The electron affinity and band gap given here for 11 films that contain nitrogen were calculated, with PBE as the method and GPAW as the code. The geometries used here come from an earlier relaxation with r2SCAN.

```
crystal	crystal structure	film	electron affinity (eV)	band gap (eV)
BN(110)	zinc blende	3.8 Å	5.607	0.448
InN(10-10)	wurtzite	6.2 Å	4.459	0.728
MgGeN2(11-20)	R3m	9.6 Å	4.063	0.773
In3AsPN(010)	Cm	8.1 Å	4.135	0.853
ScN(110)	zinc blende	8.6 Å	2.149	1.390
GaN(110)	zinc blende	11.1 Å	4.075	1.638
TaNO(001)	P2_1/c	5.2 Å	4.723	1.765
AlGa2N3(100)	Imm2	6.3 Å	3.761	1.956
NaNO2(110)	Imm2	12.1 Å	3.203	2.457
AlN(110)	zinc blende	9.3 Å	2.920	2.691
NaCNO(11-20)	R3m	5.2 Å	1.426	4.460
```

As a rule, the band gap tends to be smaller where the electron affinity is larger. Against the tendency, the band gap of TaNO(001) is larger than that of MgGeN2(11-20) (1.765 eV against 0.773 eV), even though TaNO(001) has the larger electron affinity (4.723 eV against 4.063 eV). AlGa2N3(100) and ScN(110) are another exception. AlGa2N3(100) has the larger electron affinity (3.761 eV against 2.149 eV), yet its band gap is larger than that of ScN(110) (1.956 eV against 1.390 eV).